Calculations with RPBE+D3(BJ) in the unnamed plane-wave code gave density and volume per atom for 16 elemental crystals. The results are listed below.

```
crystal  structure  density (g/cm³)  volume per atom (Å³)
C          diamond              3.6                   5.5
Ni             fcc             10.2                   9.6
Co             hcp             10.1                   9.7
Fe             bcc              9.0                  10.3
P           P4/mmm              4.2                  12.1
Ru             hcp             13.6                  12.4
Rh             fcc             13.8                  12.4
Ir             fcc             24.6                  13.0
Os             hcp             24.3                  13.0
Re             hcp             23.0                  13.4
Pt             fcc             23.9                  13.5
Mo             bcc             11.7                  13.6
W              bcc             21.7                  14.1
Si         diamond              2.5                  18.6
Ge         diamond              5.7                  21.2
Sn         diamond              6.2                  31.8
```

The volume per atom varies without clear relation to the density. The density follows from two numbers: the mean atomic mass and the volume per atom. Divide the first, in u, by the second, in Å³. Multiply by 1.6605. The result is in g/cm³. Sn has the largest volume per atom in the table, 31.8 Å³. The smallest volume per atom belongs to C, with 5.5 Å³.